Listed below are 13 crystals that contain chromium with their transverse speed of sound, longitudinal speed of sound, density and mean nearest-neighbour distance. The values were calculated in VASP 6.6.1 at the PBE level.

| crystal | structure | transverse speed of sound (km/s) | longitudinal speed of sound (km/s) | density (g/cm³) | mean nearest-neighbour distance (Å) |
|---|---|---|---|---|---|
| CrTe | rock salt | 2.2 | 3.953 | 6.4 | 2.8609 |
| CrW3 | Fm-3m | 2.9 | 5.315 | 16.6 | 2.6980 |
| CrMo3 | Fm-3m | 3.5 | 6.572 | 9.5 | 2.6800 |
| TaCr | Cmmm | 2.4 | 4.907 | 12.8 | 2.6163 |
| Cr2CdSe4 | spinel | 2.1 | 4.257 | 5.5 | 2.5705 |
| CrSi2 | I4/mmm | 5.8 | 9.173 | 5.0 | 2.4699 |
| CrAgS2 | R3m | 2.4 | 4.805 | 5.0 | 2.4124 |
| HfCrN2 | P4/mmm | 4.0 | 6.677 | 10.1 | 2.1850 |
| TaCrC2 | P4/mmm | 4.2 | 7.067 | 10.3 | 2.1681 |
| CrN | rock salt | 4.1 | 7.490 | 6.2 | 2.0731 |
| CrFeO3 | R3c | 4.1 | 7.809 | 5.2 | 1.9488 |
| CrH2 | fluorite | 4.4 | 7.685 | 5.2 | 1.7786 |
| CrFeB8 | P2/m | 7.3 | 11.546 | 4.4 | 1.7779 |

In most cases, a higher transverse speed of sound went with a higher longitudinal speed of sound. TaCrC2 and CrFeO3 went against this. With a transverse speed of sound of 4.2 km/s, TaCrC2 exceeded CrFeO3, at 4.1 km/s, yet the longitudinal speed of sound of TaCrC2 was 7.067 km/s and thus lower than the 7.809 km/s of CrFeO3. The transverse speed of sound ranged from 2.1 km/s for Cr2CdSe4 to 7.3 km/s for CrFeB8.